### Table of maximum shift of a host atom and outward shift of the neighbours for point defects in crystals that contain niobium

Calculated values of maximum shift of a host atom and outward shift of the neighbours for 8 point defects in crystals that contain niobium follow. Method: PBEsol, program: Quantum ESPRESSO.

```
crystal	crystal structure	defect	max. shift of a host atom (Å)	mean outward shift of neighbours (Å)
Ta3NbO10	Amm2	Ta vacancy (site 1 of 3), cell of 27 atoms	0.8	-0.140
NbS2	–	S vacancy, sheet, cell of 35 atoms	0.6	0.234
HfTi2NbO8	Pmmm	O vacancy (next to 2 Nb and 1 Ti), cell of 35 atoms	0.2	-0.095
Nb5Se4	I4/m	Nb vacancy (12-fold site), cell of 26 atoms	0.1	-0.011
Nb2CN	P-3m1	C vacancy, +2% biaxial strain in the (0001) plane, cell of 35 atoms	0.1	0.047
NbCr2	cubic Laves	Nb-on-Cr antisite, cell of 24 atoms	0.1	0.078
TiNbCN	P4/mmm	N-on-C antisite, cell of 32 atoms	0.0	0.036
NbP	WC type	P vacancy, cell of 35 atoms	0.0	0.003
```

Sorting by maximum shift of a host atom gives no recognizable pattern in outward shift of the neighbours.